Take 12 films that contain indium. Their band gap and electron affinity were worked out with r2SCAN in the unnamed code, and that is what the table shows.

| crystal | crystal structure | film | band gap (eV) | electron affinity (eV) |
|---|---|---|---|---|
| InP(110) | zinc blende | 22.8 Å | 1.26 | 4.13 |
| In5AsP4(11-20) | R3m | 4.2 Å | 2.06 | 3.50 |
| YAl6In2N9(11-20) | – | 10 Å, Y at the surface | 1.87 | 2.21 |
| GaInAsP(010) | Cm | 6.2 Å | 1.27 | 4.30 |
| In2CuAgTe2Se2(100) | C2 | 15.2 Å | 0.93 | 4.21 |
| AlInBiAs(11-20) | R3m | 6.7 Å | 0.43 | 4.43 |
| GaIn4Sb3As2(010) | Cm | 6.7 Å | 0.49 | 4.42 |
| GaInAs2(11-20) | R3m | 8.3 Å | 1.37 | 3.83 |
| Al2GaIn2As5(11-20) | R3m | 8.3 Å | 1.48 | 3.89 |
| GaInO3(001) | C2/m | 11.8 Å | 1.10 | 5.66 |
| LiInO2(100) | I4_1/amd | 6.5 Å | 2.34 | 3.25 |
| GaInSb2(100) | Pmn2_1 | 6.7 Å | 0.47 | 4.38 |

On the whole, the larger the band gap, the smaller the electron affinity, as a rule rather than without fail. An exception is GaInO3(001): its band gap is larger than that of GaInSb2(100) (1.10 eV against 0.47 eV), yet its electron affinity is larger (5.66 eV against 4.38 eV). If you run down the column, GaInO3(001) has the largest electron affinity at 5.66 eV, and YAl6In2N9(11-20) has the smallest at 2.21 eV.